For 8 crystals of two elements, we calculated the mean nearest-neighbour distance and Fermi velocity. The calculations used r2SCAN+D3(BJ)-ATM+SOC and were carried out in the unnamed code. Unlike the other columns, the mean atomic mass is not a calculated value. It is read off the formula.

| crystal | mean nearest-neighbour distance (Å) | mean atomic mass (u) | mean Fermi velocity (×10⁵ m/s) |
|---|---|---|---|
| AgAu3 (Cmmm) | 2.892 | 174.69 | 11.7 |
| CuAu3 (Cmmm) | 2.791 | 163.61 | 10.8 |
| Pt2Si (I4/mmm) | 2.463 | 139.41 | 9.7 |
| InTe (rock salt) | 3.099 | 121.21 | 9.6 |
| InSe (rock salt) | 2.915 | 96.90 | 8.5 |
| InS (rock salt) | 2.804 | 73.44 | 8.0 |
| NbGe2 (I4/mmm) | 2.761 | 79.39 | 7.4 |
| ZrTa (Cmmm) | 2.930 | 136.09 | 4.2 |

Of all the crystals here, AgAu3 has the highest Fermi velocity, at 11.7 ×10⁵ m/s. ZrTa has the lowest, at 4.2 ×10⁵ m/s. There is a clear tendency here. The Fermi velocity is usually higher when the mean atomic mass is higher. ZrTa and InSe go against this tendency. ZrTa has the higher mean atomic mass, 136.09 u against 96.90 u. Yet its Fermi velocity is lower, 4.2 ×10⁵ m/s against 8.5 ×10⁵ m/s. The series InS 8.0 ×10⁵ m/s, InSe 8.5 ×10⁵ m/s, InTe 9.6 ×10⁵ m/s swaps one element for the next one down its group. Each swap raises the Fermi velocity.